**Distance to the site's neighbours and maximum gap near the Fermi level of point defects in crystals that contain indium**

The following table contains calculated values of distance to the site's neighbours and maximum gap near the Fermi level for 12 point defects in crystals that contain indium. The calculations were carried out in Quantum ESPRESSO 7.5 with PBEsol.

```
crystal,crystal structure,defect,mean distance to neighbours (Å),max. gap near the Fermi level (eV)
InP,zinc blende,"As-doped, cell of 32 atoms",2.5306,0.494
AlGa2In2N5,Imm2,20% C,2.0759,0.518
YSc2InN4,R-3m,6.25% C,2.2889,0.564
YInN2,P-3m1,5.56% O,2.4254,0.763
AlGaIn2P4,P-4m2,25% Sn,2.5513,1.013
YSc2In2N5,R3m,16.7% Ti,2.1610,1.057
MgZnIn4O8,F-43m,12.5% F,2.3327,1.106
Ga5InN6,R3,20% Zn,1.9928,1.165
YScInN3,C2/m,25% Cd,2.4705,1.176
AlInP2,P3m1,"S-doped, cell of 36 atoms",2.5281,1.200
In2Ge2O7,C2/m,"Cl-doped, cell of 33 atoms",2.2207,1.755
AlInO3,R3c,"W-doped, cell of 40 atoms",2.1014,2.603
```

The distance to the site's neighbours ranges from 1.9928 Å for Ga5InN6 with 20% Zn to 2.5513 Å for AlGaIn2P4 with 25% Sn. The maximum gap near the Fermi level does not follow the distance to the site's neighbours in any clear way for the crystals listed here. A mean distance to the site's neighbours of 2.5367 Å is found for the 3 crystals that contain phosphorus, and one of 2.2299 Å for all the others.